Below are band gaps for 20 crystals that contain indium. They come from calculations with HSE06, carried out in the unnamed plane-wave code. The crystal structures had been relaxed with PBE before these calculations. The mean atomic mass column comes from the formulas, not from the calculations. The calculations do not establish that each of these crystals can be made. Some of them are, for now, only on paper.

```
crystal	mean atomic mass (u)	band gap (eV)
GaInAsP (Cm)	72.6	0.834
In8PN7 (Cm)	65.5	0.000
GaIn4Sb3As2 (I-4m2)	104.4	0.000
YGaIn2O6 (R3)	48.4	3.495
AgInTe2 (I-42d)	119.5	0.847
AlGaIn2As4 (P3m1)	78.3	0.510
Ga2InSbAs2 (P3m1)	87.6	0.000
In3O4 (Fd-3m)	58.4	0.000
ScAlInN3 (Cc)	38.1	3.389
GaInBAs3 (P3m1)	70.0	0.000
ScInO3 (R32)	41.6	4.282
InN (zinc blende)	64.4	0.351
ScAlIn2N4 (Pmm2)	44.7	1.918
AlInB2Sb4 (P-4m2)	81.3	0.000
InN (NiAs type)	64.4	0.000
KInP2S7 (C2)	40.0	3.009
GaInB2N4 (P3m1)	32.8	2.020
Sc3InO6 (R-3)	34.6	5.411
YSc2Al2InN6 (P1)	36.0	3.535
Al2In6PN7 (Cm)	54.5	0.000
```

Crystals with a higher mean atomic mass tend to have a smaller band gap, though not in every case. Compare AgInTe2 and In3O4: mean atomic mass 119.5 u and 58.4 u, band gap 0.847 eV and 0.000 eV. Here the crystal with the higher mean atomic mass has the larger band gap, against the trend. A further exception is GaInAsP compared with Al2In6PN7. Although GaInAsP has a higher mean atomic mass (72.6 u versus 54.5 u), its band gap of 0.834 eV is larger than the 0.000 eV found for Al2In6PN7. Averaged over the 5 crystals that contain scandium, the band gap is 3.707 eV. For the rest it is 0.738 eV.